## The net spin moment per atom and surface energy of films with (001) faces

The table below lists the net spin moment per atom and surface energy of 14 films with (001) faces, as calculated with PBEsol in VASP.

| crystal | crystal structure | film | net moment per atom (μB) | surface energy (J/m²) |
|---|---|---|---|---|
| Co2C(001) | Pnnm | 7.1 Å | 0.330 | 3.046 |
| Fe(001) | bcc | 7.2 Å | 2.563 | 2.978 |
| Co(001) | Fd-3m | 7.5 Å | 1.726 | 2.787 |
| FeNi2(001) | P2/m | 6.0 Å | 1.393 | 2.459 |
| Ni2Pt(001) | Immm | 7.7 Å | 0.591 | 2.320 |
| Nb2CrCN2(001) | Immm | 18.4 Å | 0.367 | 2.018 |
| VO2(001) | Pnma | 4.2 Å | 0.333 | 1.060 |
| GdN(001) | rock salt | 19.7 Å | 3.499 | 0.999 |
| CrF2(001) | P2_1/c | 9.4 Å | 1.333 | 0.882 |
| GdP(001) | rock salt | 17.0 Å | 3.496 | 0.833 |
| YCrO4(001) | I4_1/a | 11.1 Å | 0.167 | 0.711 |
| MnF2(001) | rutile | 6.6 Å | 1.667 | 0.549 |
| MnS2(001) | Fd-3m | 4.7 Å | 0.568 | 0.529 |
| MnTe2(001) | Pa-3 | 6.3 Å | 1.028 | 0.456 |

Ordering the crystals by net spin moment per atom does not bring any evident order to their surface energy. No crystal in the table exceeds GdN(001) in net spin moment per atom, which reaches 3.499 μB there, and none falls below YCrO4(001), at 0.167 μB. With a net spin moment per atom of 0.330 μB, Co2C(001) is very close to VO2(001), at 0.333 μB. The surface energy is another matter: 3.046 J/m² for Co2C(001), 1.060 J/m² for VO2(001).